Table of lattice parameters a for crystals of the CsCl type

Calculations with PET-MAD-S 1.6+D3(BJ) in UPET gave the lattice parameters a listed here for 6 crystals of the CsCl type. The mean atomic mass is not a calculated result but follows from the formula.

```
crystal  mean atomic mass (u)   a (Å)
CuCl                    49.50  3.1490
KCl                     37.27  3.7311
CsH                     66.96  3.7881
RbBr                    82.69  4.0912
CsBr                   106.41  4.2802
RbI                    106.18  4.3758
```

Where the mean atomic mass is higher, the lattice parameter a is mostly larger too. CuCl departs from this pattern relative to KCl. Its mean atomic mass is higher, 49.50 u against 37.27 u, while its lattice parameter a is smaller, 3.1490 Å against 3.7311 Å. The lattice parameter a is largest for RbI (4.3758 Å) and smallest for CuCl (3.1490 Å).